We computed substitution energy and maximum gap near the Fermi level with PBEsol in VASP 6.6.1 for 18 zinc-doped crystals, and the table gives the results.

\begin{tabular}{lrrrr}
\hline
crystal & crystal structure & defect & substitution energy (eV) & max. gap near the Fermi level (eV) \\
\hline
RbBF4 & Cmcm & Zn-doped, cell of 36 atoms & 6.30 & 6.0 \\
YAlIn2N4 & Pm & Zn-doped, cell of 32 atoms & 4.50 & 0.9 \\
GaAlN2 & Cm & Zn-doped, cell of 36 atoms & 4.41 & 2.7 \\
KMgF3 & cubic perovskite & Zn-doped, cell of 35 atoms & 3.80 & 6.3 \\
GaN & wurtzite & Zn-doped, cell of 36 atoms & 2.47 & 1.8 \\
Na3AuS2 & R-3c & Zn-doped, cell of 24 atoms & 1.51 & 1.9 \\
Al3AsP2 & Imm2 & Zn-doped, cell of 30 atoms & 1.42 & 1.2 \\
Al3Ga2InP6 & Cm & Zn-doped, cell of 36 atoms & 1.09 & 1.3 \\
AlGa2InS6 & R3 & Zn-doped, cell of 30 atoms & 1.08 & 1.1 \\
Ga2BiSe4 & P4/nnc & Zn-doped, cell of 28 atoms & 1.07 & 1.5 \\
AlGa2P3 & P3m1 & Zn-doped, cell of 24 atoms & 1.00 & 1.3 \\
GaSe & – & Zn-doped, sheet, cell of 36 atoms & 0.95 & 1.5 \\
Al2Ga3As2P3 & R3m & Zn-doped, cell of 30 atoms & 0.77 & 0.9 \\
AlBP2 & P-4m2 & Zn-doped, cell of 32 atoms & 0.72 & 0.3 \\
AlGa5As6 & P3m1 & Zn-doped, cell of 48 atoms & 0.68 & 0.4 \\
AlSb & zinc blende & Zn-doped, cell of 32 atoms & 0.52 & 1.1 \\
GaCuSe2 & I-42d & Zn-doped, cell of 32 atoms & 0.21 & 0.2 \\
InCuO2 & C2/m & Zn-doped, +0.75\% biaxial strain in the (11-20) plane, cell of 36 atoms & -0.35 & 0.2 \\
\hline
\end{tabular}

On the whole, the maximum gap near the Fermi level follows the substitution energy: a crystal with a higher substitution energy usually has a larger maximum gap near the Fermi level. The tendency does not hold for Zn-doped YAlIn2N4 compared with Zn-doped Ga2BiSe4. Although the substitution energy of Zn-doped YAlIn2N4 is higher, at 4.50 eV against 1.07 eV, its maximum gap near the Fermi level of 0.9 eV is smaller than the 1.5 eV of Zn-doped Ga2BiSe4. The highest substitution energy in the table belongs to Zn-doped RbBF4 (6.30 eV), the lowest to Zn-doped InCuO2 (−0.35 eV). If we split the table, the 3 crystals that contain nitrogen average 3.79 eV in substitution energy, the remaining ones 1.38 eV. The defects are neutral, and their energies are for atoms exchanged with the pure elements.